Listed below are the distance to the site's neighbours, change in volume per atom and maximum atomic spin moment of 12 point defects in crystals that contain silicon. The numbers come from calculations with PBEsol as the method and the unnamed code as the code.

```json
[
  {"crystal": "YScSi2O7", "crystal structure": "C2", "defect": "Bi-doped, cell of 33 atoms", "mean distance to neighbours (Å)": 2.08, "change in volume (%)": 4.72, "max. spin moment of an atom (μB)": 0.31},
  {"crystal": "TiMo3Si2C2", "crystal structure": "P3m1", "defect": "8.33% Fe", "mean distance to neighbours (Å)": 1.95, "change in volume (%)": -1.23, "max. spin moment of an atom (μB)": 0.97},
  {"crystal": "WSi2", "crystal structure": "I4/mmm", "defect": "10% Fe", "mean distance to neighbours (Å)": 2.60, "change in volume (%)": 0.34, "max. spin moment of an atom (μB)": 2.56},
  {"crystal": "HfSiO4", "crystal structure": "I4_1/amd", "defect": "25% V", "mean distance to neighbours (Å)": 2.11, "change in volume (%)": -2.62, "max. spin moment of an atom (μB)": 0.92},
  {"crystal": "ZrSiO4", "crystal structure": "I4_1/amd", "defect": "C-doped, cell of 36 atoms", "mean distance to neighbours (Å)": 1.78, "change in volume (%)": 1.24, "max. spin moment of an atom (μB)": 0.86},
  {"crystal": "MgSiO3", "crystal structure": "Cmcm", "defect": "8.33% Bi", "mean distance to neighbours (Å)": 2.15, "change in volume (%)": 5.06, "max. spin moment of an atom (μB)": 0.17},
  {"crystal": "SiGe3O8", "crystal structure": "C2", "defect": "8.33% Bi", "mean distance to neighbours (Å)": 2.10, "change in volume (%)": 2.47, "max. spin moment of an atom (μB)": 0.21},
  {"crystal": "K6Si2O7", "crystal structure": "P2_1/c", "defect": "N-doped, cell of 30 atoms", "mean distance to neighbours (Å)": 1.73, "change in volume (%)": 0.96, "max. spin moment of an atom (μB)": 0.48},
  {"crystal": "TiSiO4", "crystal structure": "C2", "defect": "Bi-doped, cell of 36 atoms", "mean distance to neighbours (Å)": 2.10, "change in volume (%)": -3.33, "max. spin moment of an atom (μB)": 0.23},
  {"crystal": "MgSiN2", "crystal structure": "Pna2_1", "defect": "6.25% Se", "mean distance to neighbours (Å)": 2.34, "change in volume (%)": 5.62, "max. spin moment of an atom (μB)": 0.08},
  {"crystal": "SiO2", "crystal structure": "I-42d", "defect": "25% Li", "mean distance to neighbours (Å)": 1.92, "change in volume (%)": 27.91, "max. spin moment of an atom (μB)": 0.58},
  {"crystal": "SiGe4SnN8", "crystal structure": "I-4", "defect": "Al-doped, cell of 28 atoms", "mean distance to neighbours (Å)": 1.87, "change in volume (%)": 0.27, "max. spin moment of an atom (μB)": 0.10}
]
```

Of all crystals in the table, WSi2 with 10% Fe has the largest distance to the site's neighbours, at 2.60 Å, and N-doped K6Si2O7 the smallest, at 1.73 Å. The distance to the site's neighbours and the maximum atomic spin moment show no clear relation in this table.